For 15 crystals of three elements we computed the density, mean nearest-neighbour distance and formation energy with PBE in GPAW, and the results are collected in the table. The mean atomic mass is included for reference and is simply worked out from the formula of each crystal.

<table>
<tr><th>crystal</th><th>structure</th><th>mean atomic mass (u)</th><th>density (g/cm³)</th><th>mean nearest-neighbour distance (Å)</th><th>formation energy (eV/atom)</th></tr>
<tr><td>HfWSi</td><td>P3m1</td><td>130.14</td><td>12.0</td><td>2.57</td><td>0.049</td></tr>
<tr><td>InAuSn8</td><td>C222</td><td>126.15</td><td>7.6</td><td>2.94</td><td>0.011</td></tr>
<tr><td>Re2SbS2</td><td>P2_1/m</td><td>111.66</td><td>9.9</td><td>2.42</td><td>-0.122</td></tr>
<tr><td>Ag4SbAs</td><td>P4mm</td><td>104.69</td><td>8.5</td><td>2.78</td><td>0.095</td></tr>
<tr><td>Ni3AuSn2</td><td>P-3m1</td><td>101.74</td><td>11.0</td><td>2.62</td><td>-0.118</td></tr>
<tr><td>NaAuSe</td><td>P4/nmm</td><td>99.64</td><td>7.5</td><td>2.91</td><td>-0.457</td></tr>
<tr><td>TiTa3Si4</td><td>Pm-3m</td><td>87.88</td><td>8.6</td><td>2.57</td><td>-0.158</td></tr>
<tr><td>Hf2Nb4B5</td><td>C2</td><td>71.15</td><td>8.5</td><td>2.28</td><td>-0.515</td></tr>
<tr><td>BiSbO4</td><td>C2/c</td><td>65.79</td><td>8.0</td><td>2.03</td><td>-1.349</td></tr>
<tr><td>HfNbO4</td><td>P-4m2</td><td>55.90</td><td>8.4</td><td>2.06</td><td>-2.852</td></tr>
<tr><td>TiTa2Al9</td><td>Fmmm</td><td>54.38</td><td>5.7</td><td>2.72</td><td>-0.352</td></tr>
<tr><td>BaLi2Si</td><td>Pmmn</td><td>44.82</td><td>3.0</td><td>2.87</td><td>-0.283</td></tr>
<tr><td>MgSnN2</td><td>P-6m2</td><td>42.76</td><td>5.4</td><td>2.15</td><td>-0.168</td></tr>
<tr><td>CeVO4</td><td>I4_1/amd</td><td>42.51</td><td>4.8</td><td>1.85</td><td>-2.935</td></tr>
<tr><td>ScGaN2</td><td>P4/mmm</td><td>35.67</td><td>5.5</td><td>2.20</td><td>-0.879</td></tr>
</table>

Crystals with a higher density tend to have a higher mean atomic mass as well, though this is not a strict rule. Compare TiTa3Si4 with InAuSn8. Although TiTa3Si4 has a higher density (8.6 g/cm³ versus 7.6 g/cm³), its mean atomic mass is lower (87.88 u versus 126.15 u).

InAuSn8 loses on density because its atoms take up more room, 27.53 Å³ per atom compared with 17.01 Å³ for TiTa3Si4. Their greater mass does not make up for that. We see the same kind of deviation for HfNbO4 relative to NaAuSe. Its density is higher (8.4 g/cm³, compared with 7.5 g/cm³ for NaAuSe), and still its mean atomic mass is lower, at 55.90 u as opposed to 99.64 u. The lower density of NaAuSe comes from the space its atoms fill. At 22.20 Å³ per atom, against 10.99 Å³ for HfNbO4, this more than offsets their greater mass. In the density column the two ends are HfWSi and BaLi2Si: HfWSi has the highest density with 12.0 g/cm³, and BaLi2Si the lowest density with 3.0 g/cm³. For the 3 crystals that contain hafnium, the density averages 9.6 g/cm³, compared with 7.1 g/cm³ for all the others. With nearly equal density (8.5 g/cm³ and 8.4 g/cm³), Ag4SbAs and HfNbO4 still end up with quite different values of the mean atomic mass, 104.69 u and 55.90 u.